Calculated mean nearest-neighbour distance and band gap across crystals of space group P2_1/c that contain oxygen

Calculations with PBEsol in the unnamed plane-wave code supply the mean nearest-neighbour distance and band gap of 15 crystals of space group P2_1/c that contain oxygen, which the following table sets side by side. The formula alone fixes the mean atomic mass, so this column is not a computed result.

```
crystal    mean atomic mass (u)  mean nearest-neighbour distance (Å)  band gap (eV)
Li2SO4                     15.7                                 1.61           6.13
CaMgO4                     21.4                                 1.71           3.52
Li2SeO4                    22.4                                 1.73           4.19
WO3                        58.0                                 1.80           1.43
ZrSiO4                     30.6                                 1.82           2.59
Ca2SiO4                    24.6                                 1.83           4.80
Ca2GeO4                    31.0                                 1.91           3.98
NbVO4                      34.6                                 1.97           0.00
SnO2                       50.2                                 1.99           0.53
LiBiO3                     52.8                                 2.01           0.63
TaIrO4                     72.9                                 2.01           0.26
Ca2SnO4                    37.6                                 2.05           2.53
K6Si2O7                    26.9                                 2.06           3.67
ZrSnO4                     45.7                                 2.07           2.61
ZrTiPb2O6                  64.9                                 2.11           1.33
```

Sort the crystals by mean atomic mass, and their band gaps mostly run the other way. Compare WO3 with NbVO4. The mean atomic mass is higher for WO3, 58.0 u against 34.6 u, and still the band gap of WO3 is larger: 1.43 eV against 0.00 eV. Each step down the group brings a smaller value of the band gap: Ca2SiO4 4.80 eV, Ca2GeO4 3.98 eV, Ca2SnO4 2.53 eV.